Density of states near the Fermi level and formation energy results for crystals that contain lutetium

For 18 crystals that contain lutetium, the density of states near the Fermi level and formation energy were calculated at the PBE level in the unnamed code. The results are tabulated below.

```
crystal       structure  DOS within 0.2 eV of the Fermi level (states/eV per atom)  formation energy (eV/atom)
LuYTi2O6         P4/mmm                                                        0.4                     −2.8682
Lu3InS4           Pm-3m                                                        0.3                     −1.4325
Lu3PbS4           Pm-3m                                                        0.4                     −1.3496
LuAuSeS          I4_1md                                                        0.2                     −1.0120
LuAuSn     half-Heusler                                                        0.1                     −0.7875
LuMnCoSi2         I-4m2                                                        1.0                     −0.6688
LuNbSi2          Pmc2_1                                                        0.3                     −0.6515
LuNi2Ge2         I4/mmm                                                        0.6                     −0.6236
LuNi2B2C         I4/mmm                                                        0.5                     −0.5169
LuYIn2          Heusler                                                        0.6                     −0.4376
SmLuIn2         Heusler                                                        2.4                     −0.4269
TmLuIn2         Heusler                                                        2.5                     −0.4228
Lu3Sc5S           P-62m                                                        1.3                     −0.3720
Lu3Sc5Se          P-62m                                                        1.3                     −0.3468
LuAg2            I4/mmm                                                        0.4                     −0.3235
Lu3Sc5Te          P-62m                                                        1.2                     −0.2738
Lu8Te             P-62m                                                        1.0                     −0.2690
ErLu            WC type                                                        4.4                      0.0430
```

Crystals with a higher formation energy generally had a higher density of states near the Fermi level as well. LuAg2 and LuMnCoSi2 went against this trend. LuAg2 had the higher formation energy of the two (−0.3235 eV/atom against −0.6688 eV/atom), yet its density of states near the Fermi level was lower: 0.4 states/eV per atom against 1.0 states/eV per atom. The upper end of the density of states near the Fermi level range was 4.4 states/eV per atom, for ErLu. The lower end was 0.1 states/eV per atom, for LuAuSn.